**Calculated band gap and electron affinity for films with (11-20) faces that contain antimony**

The following 9 films with (11-20) faces that contain antimony were calculated with LDA. The program was SIESTA. The table shows their band gap and electron affinity. The crystal structures had been relaxed beforehand with PBE.

```
crystal            crystal structure   film  band gap (eV)  electron affinity (eV)
AlGaSbP(11-20)                   R3m  4.1 Å            1.6                   3.751
Al2InSb2As(11-20)               P3m1  4.4 Å            1.5                   3.746
InSb(11-20)                 wurtzite  9.4 Å            0.9                   3.952
Al2InSb3(11-20)                 P3m1  9.0 Å            0.9                   4.003
Ga2InSbAs2(11-20)               P3m1  8.6 Å            0.8                   4.102
Ga2SbAs(11-20)                   R3m  8.5 Å            0.8                   4.090
AlGaInSb3(11-20)                P3m1  9.0 Å            0.8                   3.997
Ga5SbAs2P2(11-20)                R3m  6.1 Å            0.3                   4.879
InAlSb2(11-20)                   R3m  6.8 Å            0.2                   4.651
```

Among these crystals, the band gap of AlGaSbP(11-20) is largest, namely 1.6 eV. That of InAlSb2(11-20) is smallest, namely 0.2 eV. An inverse trend is visible. Crystals with a larger band gap mostly show a smaller electron affinity. Not every pair follows this. AlGaSbP(11-20) has a band gap of 1.6 eV, and Al2InSb2As(11-20) one of 1.5 eV. The electron affinity of AlGaSbP(11-20) is larger, however, at 3.751 eV compared with 3.746 eV.